Below are 14 crystals that contain tungsten with their Poisson's ratio and longitudinal speed of sound, each calculated with CHGNet 0.3.0 using the chgnet package.

```
crystal          Poisson's ratio  longitudinal speed of sound (km/s)
WMo3O12 (Im-3m)             0.28                               8.189
WMoO6 (P4/mmm)              0.30                               7.707
W2SnO8 (Cmmm)               0.32                               6.959
WGeO5 (Pmma)                0.32                               6.790
HfWO5 (Pmma)                0.32                               6.154
RuWO5 (Amm2)                0.36                               6.089
W3MoO12 (Cm)                0.36                               5.812
Hf3WO8 (P1)                 0.36                               4.984
W3Mo (P4/mmm)               0.41                               4.816
NaTiAgWO6 (R3)              0.34                               4.797
NbW2 (Fmmm)                 0.42                               4.792
WN (wurtzite)               0.43                               4.761
WC (WC type)                0.37                               4.492
WSi2 (P6_422)               0.42                               4.124
```

A higher Poisson's ratio generally goes along with a lower longitudinal speed of sound in this table, although the trend is not strict. One exception involves RuWO5 and NaTiAgWO6. The Poisson's ratio of RuWO5 (0.36) exceeds that of NaTiAgWO6 (0.34), while its longitudinal speed of sound (6.089 km/s) is higher than that of NaTiAgWO6 (4.797 km/s). Likewise, NbW2 has a higher Poisson's ratio than WC (0.42 against 0.37) and still a higher longitudinal speed of sound (4.792 km/s against 4.492 km/s). The 9 crystals that contain oxygen have a mean Poisson's ratio of 0.33, the others a mean of 0.41.